Table of density and formation energy for crystals of space group Pm-3m that contain nitrogen

This table contains 14 crystals of space group Pm-3m that contain nitrogen together with their density and formation energy. None of the values were taken from elsewhere, since I calculated all of them with r2SCAN in VASP.

| crystal | density (g/cm³) | formation energy (eV/atom) |
|---|---|---|
| Zr3HfN4 | 8.850 | -1.9876 |
| LaY3N4 | 6.086 | -1.8439 |
| Zr3NbN4 | 7.481 | -1.7712 |
| La4As3N | 6.030 | -1.5357 |
| TiAl3N4 | 4.428 | -1.4682 |
| La4AsN3 | 6.417 | -1.3116 |
| Sc3InN | 4.925 | -1.2951 |
| Sc3AlN | 3.400 | -1.2189 |
| Ti3AlN | 4.395 | -1.0486 |
| Nb4CN3 | 8.139 | -1.0444 |
| V4CN3 | 6.138 | -1.0329 |
| Ta4CN3 | 14.958 | -0.9162 |
| Sc4C3N | 3.813 | -0.7648 |
| Cr3AlN | 5.960 | -0.1562 |

As far as this table shows, the formation energy does not follow the density in any obvious way. The density ranges from 3.400 g/cm³ for Sc3AlN to 14.958 g/cm³ for Ta4CN3.

The crystals V4CN3 6.138 g/cm³, Nb4CN3 8.139 g/cm³, Ta4CN3 14.958 g/cm³ differ only in one element, which moves down a group. Along this series the density increases every time. The 3 crystals that contain scandium have a mean density of 4.046 g/cm³, while the others have a mean of 7.171 g/cm³.